**Crystals that contain indium, calculated Grüneisen parameter and minimum optical phonon frequency**

The table lists Grüneisen parameter and minimum optical phonon frequency for 11 crystals that contain indium, calculated with PBEsol in VASP 6.6.1.

```
crystal    structure  Grüneisen parameter at 300 K  min. optical phonon at Γ (cm⁻¹)
ScAlIn2N4       Cmmm                           2.6                           101.44
InCuTe2        I-42d                           0.9                            49.18
InCl            Cmcm                           1.9                            24.30
Al2InAs3        P3m1                           0.5                            46.48
SrIn2H2        P-3m1                           1.6                            83.59
In4Sb3As       P-43m                           0.6                            38.36
ScInCu2      Heusler                           1.9                           123.45
InBPN           P3m1                           0.8                           126.56
LuInPd2      Heusler                           2.4                            92.70
AlGa2InP4      P-42m                           0.6                            77.16
InBr            Cmcm                           2.1                            24.08
```

In this table, minimum optical phonon frequency and Grüneisen parameter show no clear relation. The minimum optical phonon frequency is highest for InBPN, at 126.56 cm⁻¹, and lowest for InBr, at 24.08 cm⁻¹.